Results for crystals that contain carbon: density and volume per atom

Using VASP with PBE, we calculated the density and volume per atom of 8 crystals that contain carbon. The table summarizes the values. Compared with measurement, PBE generally overestimates volumes by a small amount and so underestimates densities.

<table>
<tr><th>crystal</th><th>density (g/cm³)</th><th>volume per atom (Å³)</th></tr>
<tr><td>NbRu4MoC6 (P-6m2)</td><td>9.00</td><td>10.230</td></tr>
<tr><td>LiCNO (Cm)</td><td>1.80</td><td>11.293</td></tr>
<tr><td>Hf2TaNbC4 (Imm2)</td><td>11.91</td><td>11.830</td></tr>
<tr><td>ZrHf2WC4 (C2/m)</td><td>11.77</td><td>11.998</td></tr>
<tr><td>TaNb3SiC3 (P3m1)</td><td>8.63</td><td>12.605</td></tr>
<tr><td>Ta2C (Fd-3m)</td><td>14.75</td><td>14.034</td></tr>
<tr><td>Si3CO8 (Fmm2)</td><td>1.97</td><td>15.744</td></tr>
<tr><td>Hf4AlCdC2 (P-6m2)</td><td>10.57</td><td>17.228</td></tr>
</table>

The volume per atom does not follow the density in any clear way across this set. Density is the mean atomic mass divided by the volume per atom. With the mass in u and the volume in Å³, multiplying the ratio by 1.6605 gives the density in g/cm³. Of the crystals in the table, Hf4AlCdC2 has the largest volume per atom, at 17.228 Å³, and NbRu4MoC6 has the smallest, at 10.230 Å³. Of the crystals in the table, 3 contain niobium. Their mean volume per atom is 11.555 Å³, while the remaining crystals average 14.059 Å³.